Results for crystals of space group R-3m: Debye temperature, longitudinal speed of sound, elastic constant C13 and mean nearest-neighbour distance

Listed below are the Debye temperature, longitudinal speed of sound, elastic constant C13 and mean nearest-neighbour distance of 11 crystals of space group R-3m. All values were calculated at the PET-OMat-S level, with UPET 0.3.1 used throughout.

\begin{tabular}{lrrrr}
\hline
crystal & elastic Debye temperature (K) & longitudinal speed of sound (km/s) & C13 (GPa) & mean nearest-neighbour distance (Å) \\
\hline
NbCrN2 & 610 & 7.74 & 199.9 & 2.104 \\
Zr4HfN5 & 567 & 6.98 & 170.8 & 2.279 \\
ZrHf4N5 & 482 & 5.89 & 178.2 & 2.259 \\
Fe2CoNi & 356 & 5.22 & 96.7 & 2.510 \\
Al2NiCu5 & 310 & 5.03 & 70.3 & 2.496 \\
CoNiPt2 & 342 & 4.58 & 117.5 & 2.639 \\
Cu4Pt & 328 & 4.56 & 105.3 & 2.557 \\
ZrTaGe2 & 272 & 4.54 & 117.5 & 2.663 \\
Li2MgMnPd4 & 296 & 4.33 & 56.1 & 2.630 \\
Cu2AgPt & 277 & 4.17 & 101.7 & 2.682 \\
NiPdGe4 & 241 & 4.17 & 74.8 & 2.513 \\
\hline
\end{tabular}

Of all entries, NbCrN2 has the highest elastic constant C13 and Li2MgMnPd4 the lowest, with 199.9 GPa and 56.1 GPa respectively. The Debye temperature and the elastic constant C13 are found to rise together in most cases. Fe2CoNi goes against this: its Debye temperature is higher than that of ZrTaGe2 (356 K against 272 K), yet its elastic constant C13 is lower (96.7 GPa against 117.5 GPa). A mean elastic constant C13 of 183.0 GPa is obtained for the 3 crystals that contain nitrogen, compared with 92.5 GPa for the rest.